We calculated the mean nearest-neighbour distance, density and formation energy of 13 crystals of space group P4/mmm with MACE-MPA-0, using MACE 0.3.16, and collected the results in this table. No calculation is needed for the mean atomic mass, since the formula fixes it.

| crystal | mean nearest-neighbour distance (Å) | density (g/cm³) | formation energy (eV/atom) | mean atomic mass (u) |
|---|---|---|---|---|
| CuScO2 | 2.0466 | 5.49 | -1.973 | 35 |
| Li6Se2ICl | 2.6088 | 2.61 | -1.227 | 36 |
| Mg4As2Se | 2.6871 | 3.34 | -0.553 | 47 |
| LaLuSc2O6 | 2.1806 | 6.33 | -3.280 | 50 |
| CsNa3 | 3.8850 | 1.58 | 0.038 | 50 |
| Sr2CeSnO6 | 2.2727 | 5.64 | -2.771 | 53 |
| Fe2Co2NiPd | 2.4588 | 8.92 | 0.036 | 66 |
| CrWN2 | 2.1025 | 11.72 | -0.190 | 66 |
| Ba2TaBiO6 | 2.2716 | 7.72 | -2.563 | 76 |
| LuNbPb2O6 | 2.1980 | 8.81 | -2.350 | 78 |
| ZrTaPb2O6 | 2.2243 | 9.11 | -2.388 | 78 |
| SnPb3TeS3 | 3.0062 | 6.98 | -0.451 | 121 |
| Pb4Te2SeS | 3.1437 | 7.66 | -0.440 | 149 |

CrWN2 comes out on top for density with 11.72 g/cm³, while CsNa3 sits at the bottom with 1.58 g/cm³. On the whole, a higher density goes along with a higher mean atomic mass in this table. CrWN2 and Pb4Te2SeS go against the trend. With 11.72 g/cm³ against 7.66 g/cm³, CrWN2 has the higher density, yet its mean atomic mass of 66 u is lower than the 149 u of Pb4Te2SeS. The volume per atom explains why Pb4Te2SeS is less dense than CrWN2 despite its heavier atoms: 32.4 Å³ for Pb4Te2SeS against 9.3 Å³ for CrWN2. With density equal to mean atomic mass over volume per atom, the extra room wins out over the higher mass. For the 3 crystals that contain selenium, the mean density comes to 4.54 g/cm³. The remaining crystals average 7.23 g/cm³.